**Table of densities of states near the Fermi level for crystals that contain ruthenium**

GPAW was used with LDA to calculate densities of states near the Fermi level. The calculations cover 12 crystals that contain ruthenium. The table below gives the results. Before these calculations, the structures had been relaxed with PBE. The mean atomic mass is fixed by the composition. The calculations play no part in it.

```
crystal            structure  mean atomic mass (u)  DOS within 0.2 eV of the Fermi level (states/eV per atom)
IrRu3                   Pmm2                 123.9                                                       0.86
SrTaRu2Si2              P4mm                  87.8                                                       0.69
SrHfRu2Si2              P4mm                  87.4                                                       0.70
HfRuPb2O6               C2/m                  79.0                                                       0.35
HfNiRuSi2              I-4m2                  78.9                                                       0.49
RuPbO3      cubic perovskite                  71.3                                                       0.73
Sr2HfRuO6               C2/m                  55.1                                                       0.31
Al2CuRu                 Cmme                  54.6                                                       0.49
BaSrRu2O6               Imm2                  52.3                                                       0.69
Co3RuSi4                  R3                  48.8                                                       0.75
NbRuO4                  Cmmm                  43.0                                                       0.66
SrCaRu2O6              I-42m                  42.6                                                       0.78
```

In this table, the mean atomic mass and the density of states near the Fermi level show no clear relation.

Calculations of this kind do not establish that a crystal can be made. Some of the crystals here exist only on paper.